### Crystals of space group P3m1 compared by formation energies

Calculations with SevenNet-l3i5 in SevenNet 0.13.0 supplied the formation energies for the 11 crystals of space group P3m1 listed here. The mean atomic mass in the table is not a result of the calculations. It follows directly from the chemical formula.

```
crystal    mean atomic mass (u)  formation energy (eV/atom)
MgBe3O4                    14.4                      -2.573
Si2GeSnC2                  45.3                       0.348
Cu9AuSn2                   83.9                       0.223
MgZn2O3                    33.8                      -1.840
NaLiS2                     23.5                      -0.846
CaZnO2                     34.4                      -2.082
Ga3SbAsP                   72.8                      -0.263
NbMoN2                     54.2                      -0.698
YAlBN3                     28.1                      -0.691
TaVMoC3                    60.6                      -0.326
Ga3InN4                    47.5                      -0.312
```

Read row by row, the table suggests that the mean atomic mass mostly follows the formation energy upward. The trend fails for Si2GeSnC2 against TaVMoC3: Si2GeSnC2 leads in formation energy (0.348 eV/atom against -0.326 eV/atom), but its mean atomic mass is lower (45.3 u against 60.6 u). The comparison of NaLiS2 with CaZnO2 yields a further exception. Here NaLiS2 shows the higher formation energy, -0.846 eV/atom against -2.082 eV/atom for CaZnO2, and still its mean atomic mass is lower, namely 23.5 u rather than 34.4 u.